Calculated elastic constant C11, mean nearest-neighbour distance, density of states near the Fermi level and elastic constant C13 of crystals of space group I4/mcm

Each row of the table is one of 10 crystals of space group I4/mcm. The columns give the elastic constant C11, mean nearest-neighbour distance, density of states near the Fermi level and elastic constant C13. All entries were obtained with PBEsol in VASP.

```
crystal  C11 (GPa)  mean nearest-neighbour distance (Å)  DOS within 0.2 eV of the Fermi level (states/eV per atom)  C13 (GPa)
Ni2B         444.4                               2.1081                                                      0.604     189.68
PdSi2        272.8                               2.4490                                                      0.360     102.72
CoMo2        428.4                               2.4637                                                      1.056     196.91
Ta2Be        329.7                               2.5092                                                      0.699     146.67
Ta2Ni        346.6                               2.5424                                                      0.991     150.86
Ta2Si        355.0                               2.5872                                                      0.557     158.81
AlPt3        400.8                               2.6178                                                      0.491     206.18
Hf2Ga        190.2                               2.7565                                                      0.907      93.61
InAu2        170.6                               2.7799                                                      0.288      79.69
Na2Zn         23.3                               2.9359                                                      0.380       9.32
```

Where the elastic constant C13 is higher, the elastic constant C11 is mostly higher too. AlPt3 does not fit this pattern when set beside Ni2B. Its elastic constant C13 is higher, 206.18 GPa against 189.68 GPa. Its elastic constant C11 is lower, 400.8 GPa against 444.4 GPa.